This entry collects longitudinal speed of sound, bulk modulus, density and Debye temperature of 6 crystals that contain gallium, each obtained with PBEsol in SIESTA 5.4.2.

| crystal | structure | longitudinal speed of sound (km/s) | bulk modulus (GPa) | density (g/cm³) | elastic Debye temperature (K) |
|---|---|---|---|---|---|
| GaInSbAs | Pmm2 | 4.040 | 52 | 5.5 | 243 |
| AlGa2SbAs2 | P3m1 | 4.757 | 62 | 4.8 | 306 |
| AlGaSbP | Pmm2 | 5.213 | 65 | 4.2 | 336 |
| Ga2SiSe | I-42d | 4.896 | 60 | 4.4 | 319 |
| GaN | zinc blende | 7.232 | 182 | 6.0 | 598 |
| Ga2SbP | P3m1 | 4.715 | 62 | 4.9 | 306 |

The densities span 4.2 g/cm³ (AlGaSbP) to 6.0 g/cm³ (GaN). In this set, longitudinal speeds of sound and densities vary without any clear connection.